Comparison of density, formation energy and mean nearest-neighbour distance across crystals of space group Cm that contain silicon

This page collects the density, formation energy and mean nearest-neighbour distance of 12 crystals of space group Cm that contain silicon, as calculated with r2SCAN in VASP 6.6.1. The column for mean atomic mass is derived from the formula alone and is not a calculated result.

```
crystal	density (g/cm³)	formation energy (eV/atom)	mean atomic mass (u)	mean nearest-neighbour distance (Å)
Si3Sn6C	5.226	0.41	80.9	2.4443
HfSi2Ge2C	6.095	0.15	65.3	2.1019
SiGe3Pb2	6.583	0.20	110.1	2.5099
Si2GePb5	7.273	0.33	145.6	2.7336
NiPt6IrSi8	11.705	-0.69	102.9	2.3860
Si3Ge2Sn	4.157	0.10	58.0	2.4239
Si2GeC	3.919	0.17	35.2	2.0276
Si4GeSn2C	4.328	0.29	54.3	2.2064
Si10GeC	2.735	0.16	30.5	2.2137
Si2GeC2	4.128	0.08	30.6	1.9489
VWSi3Ge	8.053	-0.25	65.3	2.5812
Si5Ge5Sn2	4.380	0.09	61.7	2.4437
```

The formation energy ranges from -0.69 eV/atom for NiPt6IrSi8 up to 0.41 eV/atom for Si3Sn6C. Across these crystals, the mean nearest-neighbour distance and the formation energy do not appear to be related in any obvious way.